**Crystals of space group R3m: formation energy and band gap**

For 10 crystals of space group R3m, the formation energy and band gap were calculated at the r2SCAN+D3(BJ) level in GPAW. The results are tabulated below.

```
crystal,formation energy (eV/atom),band gap (eV)
ZnSnN2,-0.019,0.0
Bi2Sb2Te5Se,-0.214,0.5
ReSeS,-0.289,0.0
PdPtTeS,-0.298,0.0
ZnHgSe2,-0.516,0.3
In2SeS,-0.712,1.0
WSeS,-0.813,1.1
WMo3Se4S4,-0.888,0.9
Ta3NbS8,-1.295,0.0
TaNb3S8,-1.299,0.0
```

The formation energy was highest for ZnSnN2 (-0.019 eV/atom) and lowest for TaNb3S8 (-1.299 eV/atom). The formation energy did not follow the band gap in any evident way. The 7 crystals that contain sulfur had a mean formation energy of -0.799 eV/atom, the others one of -0.250 eV/atom.